Debye temperature, estimated Vickers hardness, Poisson's ratio and minimum optical phonon frequency across a set of crystals of two elements

The table below lists the Debye temperature, estimated Vickers hardness, Poisson's ratio and minimum optical phonon frequency of 12 crystals of two elements. All values were calculated with LDA in CP2K 2026.2.

| crystal | elastic Debye temperature (K) | estimated Vickers hardness (GPa) | Poisson's ratio | min. optical phonon at Γ (cm⁻¹) |
|---|---|---|---|---|
| GeSn (wurtzite) | 277.2 | 6 | 0.23 | 40.94 |
| Sn5C3 (P-43m) | 343.6 | 8 | 0.27 | 85.94 |
| InN (wurtzite) | 381.6 | 9 | 0.33 | 85.23 |
| GaP (wurtzite) | 443.1 | 8 | 0.24 | 74.18 |
| SnC (wurtzite) | 515.5 | 16 | 0.20 | 108.04 |
| Si3Ge (R-3m) | 535.2 | 10 | 0.22 | 33.48 |
| Si3Ge (P2/m) | 537.5 | 10 | 0.22 | 82.87 |
| Si5Ge (P3m1) | 566.7 | 10 | 0.22 | 60.18 |
| GeC (wurtzite) | 766.6 | 26 | 0.16 | 162.09 |
| BP (wurtzite) | 1088.3 | 26 | 0.13 | 217.93 |
| SiC (wurtzite) | 1174.8 | 30 | 0.16 | 264.50 |
| BN (wurtzite) | 1936.1 | 61 | 0.12 | 478.38 |

In this table, a higher estimated Vickers hardness mostly comes with a higher minimum optical phonon frequency. We should read this as a tendency, since not every pair of crystals follows it. We can see an exception when we compare Si3Ge (R-3m) with Sn5C3. Si3Ge (R-3m) has the higher estimated Vickers hardness (10 GPa against 8 GPa), and yet its minimum optical phonon frequency of 33.48 cm⁻¹ is lower than the 85.94 cm⁻¹ of Sn5C3. A simple series shows a clear trend. In SiC 264.50 cm⁻¹, GeC 162.09 cm⁻¹, SnC 108.04 cm⁻¹, one element is replaced by the next one down its group, and each replacement lowers the minimum optical phonon frequency.